The band gap, maximum zone-centre phonon frequency without LO shift and minimum optical phonon frequency of crystals that contain oxygen

The table below gives the band gap, maximum zone-centre phonon frequency without LO shift and minimum optical phonon frequency of 6 crystals that contain oxygen, calculated with PBEsol in Quantum ESPRESSO. The mean atomic mass in the table is not a calculated result. It follows directly from the chemical formula.

| crystal | structure | mean atomic mass (u) | band gap (eV) | max. phonon at Γ, no LO shift (cm⁻¹) | min. optical phonon at Γ (cm⁻¹) |
|---|---|---|---|---|---|
| MoPbO3 | cubic perovskite | 70 | 0.00 | 583.54 | 45.54 |
| NbSbO4 | Cmmm | 46 | 0.44 | 674.29 | -203.38 |
| SnO2 | C222_1 | 50 | 2.16 | 915.05 | -69.42 |
| GaAsO3 | R3m | 39 | 2.62 | 743.83 | 189.11 |
| YAsO3 | R3m | 42 | 4.17 | 724.45 | 131.01 |
| Y3AlO6 | R3 | 39 | 4.59 | 641.67 | 159.96 |

Of all the crystals listed, Y3AlO6 has the largest band gap (4.59 eV) and MoPbO3 the smallest (0.00 eV). Compare band gap and mean atomic mass and you find that the larger the band gap, the lower the mean atomic mass, in most but not all cases. SnO2 and NbSbO4 run against this: SnO2 has the larger band gap (2.16 eV against 0.44 eV), yet its mean atomic mass is higher (50 u against 46 u).

Whenever the phonon table shows a negative frequency, keep in mind that it is really an imaginary one. Its presence means that this form of the structure is not stable.